The table that follows gives calculated values of density, formation energy and mean nearest-neighbour distance for 14 crystals that contain silicon. All calculations were run in UPET with PET-OMAD-S.

```
crystal        structure  density (g/cm³)  formation energy (eV/atom)  mean nearest-neighbour distance (Å)
Li2HgSiSe4          Ama2             4.86                     -0.7111                                 2.38
Ti3VSi2Ge2            Pm             5.62                     -0.6552                                 2.49
Ti3WSi5Ge3            P2             6.66                     -0.5090                                 2.55
HfNb3Si4            Pmmn             7.41                     -0.4512                                 2.60
TiTaSiGe            Pmmm             8.81                     -0.3883                                 2.57
HfTa3Si4            Pmm2            10.77                     -0.3867                                 2.64
Zn4SiSn3As8           C2             5.35                     -0.1279                                 2.44
PdSi         zinc blende             5.73                     -0.0142                                 2.33
SiGe9                R3m             5.04                      0.0049                                 2.44
Si4GeSn3            Cmm2             4.45                      0.1204                                 2.48
Si2GeP4           P2_1/m             2.76                      0.1236                                 2.26
Si5C3                 Pm             2.96                      0.1287                                 1.82
Si7C               P-43m             2.52                      0.1366                                 2.12
Si6GeC                Pm             3.02                      0.1502                                 2.16
```

The highest density in the table, 10.77 g/cm³, belongs to HfTa3Si4, whereas Si7C has the lowest, 2.52 g/cm³. Crystals with a larger mean nearest-neighbour distance tend to have a higher density as well. A comparison of Si4GeSn3 with PdSi runs the other way. With 2.48 Å against 2.33 Å, the mean nearest-neighbour distance of Si4GeSn3 is larger, while its density, 4.45 g/cm³ against 5.73 g/cm³, is lower. Of the crystals listed, 3 contain carbon. Their mean density is 2.83 g/cm³, against 6.13 g/cm³ for the remainder. Calculations of this kind do not show whether all of these crystals can be made. Some of them exist only on paper.